**Results for films that contain tellurium: electron affinity and band gap**

This table holds calculated electron affinity and band gap for 9 films that contain tellurium. The calculations were done in GPAW at the HSE06@PBE level. Structural relaxation was done beforehand, with PBE.

| crystal | crystal structure | film | electron affinity (eV) | band gap (eV) |
|---|---|---|---|---|
| Zn2TeSe(11-20) | P3m1 | 4.2 Å | 2.91 | 3.51 |
| BeTe(11-20) | wurtzite | 16.0 Å | 2.70 | 2.90 |
| KNaTe(001) | Pnma | 18.7 Å | 1.56 | 2.51 |
| AgSbTeSe(11-20) | P3m1 | 4.2 Å | 3.16 | 2.38 |
| TeO3(100) | Pnma | 13.2 Å | 8.67 | 1.67 |
| Cd2HgTe3(100) | I-4m2 | 9.4 Å | 3.96 | 1.64 |
| Ge2SnTe2S(010) | Cm | 4.2 Å | 3.68 | 1.51 |
| Al2TeC(11-20) | R3m | 9.2 Å | 3.69 | 1.22 |
| As2Te3(100) | C2/m | 13.9 Å | 4.17 | 0.88 |

There is a tendency for the band gap to be smaller when the electron affinity is larger. The tendency does not hold for TeO3(100) and Al2TeC(11-20). With 8.67 eV against 3.69 eV, TeO3(100) has the larger electron affinity, but with 1.67 eV against 1.22 eV, its band gap is larger. We also find the tendency broken for Zn2TeSe(11-20) relative to KNaTe(001). Even though the electron affinity of Zn2TeSe(11-20) is larger (2.91 eV, against 1.56 eV for KNaTe(001)), the computed band gap of Zn2TeSe(11-20), 3.51 eV, is larger than the 2.51 eV obtained for KNaTe(001). The largest electron affinity in the table belongs to TeO3(100), at 8.67 eV. The smallest belongs to KNaTe(001), at 1.56 eV.